The table below collects the shear modulus, Debye temperature and band gap of 8 crystals of space group Imm2, all of which were calculated at the r2SCAN level with VASP.

```
crystal   shear modulus (GPa)  elastic Debye temperature (K)  band gap (eV)
Al3AsP2                    50                          500.7           1.80
Ga3AsP2                    54                          411.1           1.73
Al2InAs3                   39                          338.6           1.63
SiC3                      278                         1495.5           0.88
AlB2As3                    85                          555.2           0.82
In3AsP2                    33                          284.3           0.68
CdHg4Se5                   14                          149.0           0.00
CdHg4Te5                   14                          140.0           0.00
```

In most of these crystals a higher shear modulus is matched by a higher Debye temperature, although this holds as a tendency rather than a rule. A counterexample is provided by Ga3AsP2, whose shear modulus is higher than that of Al3AsP2 (54 GPa against 50 GPa) while its Debye temperature is lower (411.1 K against 500.7 K). At one end of the range of Debye temperatures stands SiC3 with 1495.5 K, at the other CdHg4Te5 with 140.0 K.